Calculations with MS-PBEl in VASP 6.6.1 provide the band gap and lattice parameter c of the 6 crystals of space group P6_3/mmc that contain oxygen compiled below.

```
crystal  band gap (eV)    c (Å)
CsYO2            1.497  15.2210
YAgO2            2.682  12.3811
AlAgO2           1.585  12.2927
YAuO2            2.801  11.9883
LiYO2            3.818  11.5490
YCuO2            2.812  11.4196
```

Among the entries, the largest lattice parameter c belongs to CsYO2, at 15.2210 Å, and the smallest to YCuO2, at 11.4196 Å. Crystals with a larger band gap tend to have a smaller lattice parameter c. YAgO2 and AlAgO2 depart from this tendency. YAgO2 has the larger band gap (2.682 eV against 1.585 eV), yet its lattice parameter c (12.3811 Å) is larger than that of AlAgO2 (12.2927 Å). The lattice parameter c does not change monotonically along YCuO2 11.4196 Å, YAgO2 12.3811 Å, YAuO2 11.9883 Å, although only one element is replaced by the next one down its group.